**Crystals of space group Cm: longitudinal speed of sound and transverse speed of sound**

We calculated the longitudinal speed of sound and transverse speed of sound of 7 crystals of space group Cm with PET-OMat-S, using UPET. The results are listed below.

| crystal | longitudinal speed of sound (km/s) | transverse speed of sound (km/s) |
|---|---|---|
| Hf5PCN3 | 5.55 | 3.2 |
| HfSi3Ge2N8 | 8.34 | 5.1 |
| Si2GeC2 | 8.81 | 5.4 |
| Ga4BiSbAsP | 3.97 | 2.3 |
| NiPt6IrSi8 | 4.88 | 2.5 |
| ScAl2Ga2InN6 | 7.33 | 4.0 |
| Si3Ge2Sn | 5.46 | 3.2 |

The longitudinal speed of sound and the transverse speed of sound tend to rise together: a higher longitudinal speed of sound usually comes with a higher transverse speed of sound. Averaged over the 3 crystals that contain germanium, the longitudinal speed of sound is 7.54 km/s. For the rest it is 5.43 km/s.